## Computed minimum optical phonon frequency and Poisson's ratio of crystals of space group R-3m

Below are the minimum optical phonon frequency and Poisson's ratio of 9 crystals of space group R-3m. All values were calculated with PBE+D3 using CP2K.

| crystal | min. optical phonon at Γ (cm⁻¹) | Poisson's ratio |
|---|---|---|
| Sr2Zn4InTl | 47.46 | 0.3218 |
| LiSbTe2 | 20.35 | 0.2439 |
| Lu2BiAs | 78.40 | 0.2387 |
| P2Se3 | 42.02 | 0.2334 |
| CsRbH2 | 41.28 | 0.1869 |
| Al2TeSe2 | -40.96 | 0.2557 |
| LiSbS2 | 47.12 | 0.2354 |
| LiAgH2 | 172.09 | 0.2925 |
| LiSbSe2 | 50.39 | 0.2375 |

With 172.09 cm⁻¹, LiAgH2 has the highest minimum optical phonon frequency listed, while Al2TeSe2 has the lowest at -40.96 cm⁻¹. No clear relation between Poisson's ratio and minimum optical phonon frequency can be seen in this table. Down the group, with all else equal, the minimum optical phonon frequency shows no steady trend: LiSbS2 47.12 cm⁻¹, LiSbSe2 50.39 cm⁻¹, LiSbTe2 20.35 cm⁻¹. The 3 crystals that contain selenium have a mean minimum optical phonon frequency of 17.15 cm⁻¹, the others one of 67.78 cm⁻¹. For the phonon frequencies tabulated here, a negative sign marks an imaginary mode, and an imaginary mode shows that the structure is not stable in its present form.